Below are the mean nearest-neighbour distance and density of states near the Fermi level of 9 crystals that contain ruthenium. We calculated them with MS2, using GPAW.

| crystal | mean nearest-neighbour distance (Å) | DOS within 0.2 eV of the Fermi level (states/eV per atom) |
|---|---|---|
| TaRu (CsCl type) | 2.72 | 1.518 |
| CuRu2 (fluorite) | 2.42 | 1.409 |
| LiGa2Ru (Heusler) | 2.60 | 0.413 |
| Zr3Ru2WSi3 (Amm2) | 2.58 | 0.355 |
| Al2Ru (P4/mmm) | 2.53 | 0.355 |
| Ga2RhRu (Heusler) | 2.59 | 0.268 |
| ZrRu (CsCl type) | 2.81 | 0.259 |
| TiRu (CsCl type) | 2.65 | 0.226 |
| RuSi (CsCl type) | 2.53 | 0.136 |

Of all the crystals here, ZrRu has the largest mean nearest-neighbour distance: 2.81 Å. At the other end sits CuRu2, with 2.42 Å. Do not look for a pattern between mean nearest-neighbour distance and density of states near the Fermi level here. The table shows none.